## Table of elastic constant C13 and band gap for crystals of space group R-3m

This entry collects elastic constant C13 and band gap for 18 crystals of space group R-3m. None of the values is measured: I calculated all of them in SIESTA with WC.

| crystal | C13 (GPa) | band gap (eV) |
|---|---|---|
| NiO | 174.89 | 0.8 |
| Hg2SeS | 74.47 | 0.0 |
| CaPbF4 | 70.68 | 4.6 |
| MgZrN2 | 67.40 | 1.0 |
| Pb2SO | 63.59 | 0.0 |
| Ba2CaB2O6 | 57.75 | 4.4 |
| MgHgO2 | 57.03 | 1.7 |
| MgPbN2 | 52.36 | 0.0 |
| MgSnN2 | 48.60 | 1.6 |
| Sn2SeO3 | 45.95 | 1.5 |
| LuTeF | 30.96 | 0.2 |
| LiSbSe2 | 28.67 | 0.5 |
| Na7AgO4 | 27.78 | 1.0 |
| LiYS2 | 25.44 | 1.7 |
| KYS2 | 24.97 | 2.1 |
| NaYS2 | 23.93 | 2.1 |
| Sr2AsBr | 21.68 | 1.4 |
| BaPbH6 | 6.41 | 0.0 |

- The highest elastic constant C13 in the table belongs to NiO (174.89 GPa), the lowest to BaPbH6 (6.41 GPa).
- I find no clear connection between band gap and elastic constant C13 among these crystals.
- The elastic constant C13 changes direction along the series LiYS2 25.44 GPa, NaYS2 23.93 GPa, KYS2 24.97 GPa, in which only one element moves down its group.

As a rule, WC underestimates band gaps compared with measurements.